## Values of maximum atomic spin moment and density of states near the Fermi level in point defects in crystals that contain vanadium

We computed the maximum atomic spin moment and density of states near the Fermi level of 16 point defects in crystals that contain vanadium at the LDA level in VASP, and the table gathers the values. Before the calculations reported here, each structure was relaxed with PBE+D3(BJ).

| crystal | crystal structure | defect | max. spin moment of an atom (μB) | DOS within 0.4 eV of the Fermi level (states/eV per atom) |
|---|---|---|---|---|
| VWS4 | P-6m2 | S vacancy (next to 3 V), cell of 23 atoms | 0.000 | 0.25 |
| VMoSe2S2 | P-6m2 | H interstitial, cell of 25 atoms | 0.000 | 0.33 |
| NbVW2S8 | Pmm2 | V-on-W antisite (site 2 of 2), cell of 24 atoms | 0.000 | 0.51 |
| VWMo2S8 | Pmm2 | Mo vacancy (site 2 of 2), cell of 23 atoms | 0.001 | 0.61 |
| VMoTe2S2 | P3m1 | V vacancy, cell of 23 atoms | 0.001 | 0.35 |
| VMoTeS3 | P3m1 | Cr-doped, cell of 24 atoms | 0.068 | 0.48 |
| VSbSe4 | P-6m2 | W-doped, cell of 24 atoms | 0.105 | 0.61 |
| VWSeS3 | P3m1 | Se vacancy, cell of 23 atoms | 0.252 | 0.48 |
| VMoSeS3 | P3m1 | 8.33% P | 0.257 | 0.45 |
| NbVSnS6 | Cm | S vacancy (next to 2 Nb and 1 Sn), cell of 26 atoms | 0.363 | 0.50 |
| V2Mo2Se3S5 | P3m1 | 16.7% As | 0.387 | 0.48 |
| V2SeS3 | P3m1 | 16.7% Br | 0.520 | 0.61 |
| VWTe2S2 | P3m1 | 25% Br | 0.522 | 0.61 |
| NbVSe4 | P-6m2 | Nb vacancy, cell of 23 atoms | 0.553 | 0.63 |
| V2TeSeS2 | P3m1 | 25% In | 0.581 | 0.72 |
| TaVSe4 | P-6m2 | Ta vacancy, cell of 23 atoms | 0.595 | 0.62 |

The Mo vacancy in VWMo2S8 and the Ta vacancy in TaVSe4 have almost the same density of states near the Fermi level (0.61 states/eV per atom and 0.62 states/eV per atom) but a clearly different maximum atomic spin moment: 0.001 μB against 0.595 μB. Crystals with a higher density of states near the Fermi level tend to have a larger maximum atomic spin moment as well, though not necessarily without exceptions. One exception is given by the Mo vacancy in VWMo2S8 and V2Mo2Se3S5 with 16.7% As: the density of states near the Fermi level is higher for the Mo vacancy in VWMo2S8 (0.61 states/eV per atom) than for V2Mo2Se3S5 with 16.7% As (0.48 states/eV per atom), while the maximum atomic spin moment is smaller for the Mo vacancy in VWMo2S8 (0.001 μB) than for V2Mo2Se3S5 with 16.7% As (0.387 μB). The V-on-W antisite in NbVW2S8 and VMoSeS3 with 8.33% P form a further exception. At 0.51 states/eV per atom, the V-on-W antisite in NbVW2S8 has a higher density of states near the Fermi level than VMoSeS3 with 8.33% P, which reaches 0.45 states/eV per atom. Its maximum atomic spin moment, however, is smaller than that of VMoSeS3 with 8.33% P, with 0.000 μB against 0.257 μB. Splitting the table, we find a mean maximum atomic spin moment of 0.119 μB for the 6 crystals that contain molybdenum and of 0.349 μB for all others.